Calculations with LDA, performed in SIESTA, provide the lattice parameter a and Fermi velocity of the 7 crystals of space group I-4m2 shown below.

```
crystal  a (Å)  mean Fermi velocity (×10⁵ m/s)
AlCuAg2   3.79                            10.3
InSb      5.79                            12.2
RbMnTe2   4.34                             3.8
SiSn      5.30                            12.6
AlCuRu2   3.77                             2.7
NiCu2Ag   3.65                             5.9
GeSn      5.47                            12.9
```

Among these crystals, GeSn shows the highest Fermi velocity (12.9 ×10⁵ m/s), while AlCuRu2 shows the lowest (2.7 ×10⁵ m/s). There is a general tendency for the Fermi velocity to be higher when the lattice parameter a is larger. The tendency does not hold for InSb and SiSn: InSb has the larger lattice parameter a of the two, 5.79 Å against 5.30 Å, but its Fermi velocity, 12.2 ×10⁵ m/s, is lower than that of SiSn, 12.6 ×10⁵ m/s. Although the lattice parameter a of AlCuAg2 (3.79 Å) is close to that of AlCuRu2 (3.77 Å), the two crystals differ markedly in Fermi velocity, with 10.3 ×10⁵ m/s and 2.7 ×10⁵ m/s. Averaged over the 3 crystals that contain copper, the Fermi velocity is 6.3 ×10⁵ m/s. The remaining crystals give a mean of 10.4 ×10⁵ m/s.